**Computed ionisation energy, band gap and electron affinity for films that contain gallium**

We calculated the ionisation energy, band gap and electron affinity of 8 films that contain gallium using PBE as implemented in VASP, and the results are collected in the following table.

| crystal | crystal structure | film | ionisation energy (eV) | band gap (eV) | electron affinity (eV) |
|---|---|---|---|---|---|
| Al2GaP2N(100) | I-4m2 | 5.5 Å | 4.9 | 0.19 | 4.671 |
| GaP(11-20) | wurtzite | 5.8 Å | 5.7 | 1.15 | 4.515 |
| Al3GaSb2P2(11-20) | R3m | 10.4 Å | 5.0 | 0.63 | 4.331 |
| Ga2SbAs(11-20) | R3m | 10.6 Å | 4.7 | 0.45 | 4.218 |
| AlGa2As2P(010) | Imm2 | 18.0 Å | 5.1 | 0.97 | 4.155 |
| Ga6AsP5(100) | C2 | 17.6 Å | 5.2 | 1.06 | 4.143 |
| Al3Ga2Sb4As(100) | Imm2 | 8.7 Å | 4.7 | 0.60 | 4.138 |
| AlGa4As5(100) | I-4 | 9.1 Å | 4.5 | 0.91 | 3.594 |

A larger band gap is mostly found in crystals whose ionisation energy is also higher. Not all pairs follow the trend. For Al2GaP2N(100), the ionisation energy is higher than for AlGa4As5(100) (4.9 eV against 4.5 eV), while the band gap of Al2GaP2N(100) (0.19 eV) is smaller than that of AlGa4As5(100) (0.91 eV).

The highest ionisation energy in the table is found for GaP(11-20), at 5.7 eV, and the lowest for AlGa4As5(100), at 4.5 eV. Averaged over the 5 crystals that contain phosphorus, the ionisation energy is 5.2 eV, compared with 4.6 eV for the others.